The following table gives calculated values of defect formation energy, outward shift of the neighbours and maximum shift of a host atom for 10 point defects in crystals that contain phosphorus. The calculations were carried out in SevenNet at the SevenNet-0 level.

```
crystal      crystal structure                                                                                                defect  defect formation energy (eV)  mean outward shift of neighbours (Å)  max. shift of a host atom (Å)
FePI                    Pmn2_1                                                                    Fe-on-P antisite, cell of 24 atoms                         2.539                                 0.095                            0.1
Ga4As3P                  P-43m                                                                          As vacancy, cell of 31 atoms                         2.526                                -0.376                            0.4
Al2SbP                   P-4m2                                                                    Al-on-P antisite, cell of 32 atoms                         2.408                                 0.171                            0.2
Al2InAs2P                 Imm2                                                    Al-on-As antisite (next to 4 Al), cell of 30 atoms                         2.347                                 0.108                            0.1
TaNb6P7                  P-6m2                                                            Nb vacancy (site 2 of 3), cell of 41 atoms                         2.331                                -0.058                            0.1
AlGa2PN2                  P3m1                                                            Ga vacancy (site 2 of 4), cell of 35 atoms                         1.893                                 0.193                            0.2
Al3Ga2As2P3               Imm2                                                                   Ga-on-As antisite, cell of 30 atoms                         1.780                                 0.049                            0.1
In4SbP3                  P-43m                                                                          In vacancy, cell of 31 atoms                         1.528                                -0.597                            2.0
GaInP2                  Pmn2_1  Ga-on-P antisite (next to 3 Ga and 1 In), −2.25% biaxial strain in the (001) plane, cell of 32 atoms                         1.305                                 0.079                            0.1
Al2AsP                     R3m                          As-on-P antisite, +1.2% biaxial strain in the (0001) plane, cell of 52 atoms                         0.296                                 0.079                            0.1
```

Comparing the outward shift of the neighbours with the maximum shift of a host atom, we find no consistent pattern in these data. Within the table, the Ga vacancy in AlGa2PN2 has the largest outward shift of the neighbours, at 0.193 Å, while the In vacancy in In4SbP3 has the smallest, at -0.597 Å. The 5 crystals that contain aluminium have a mean outward shift of the neighbours of 0.120 Å, while the remaining crystals average -0.171 Å.

All defects considered are neutral, with energies given for atoms exchanged with the pure elements.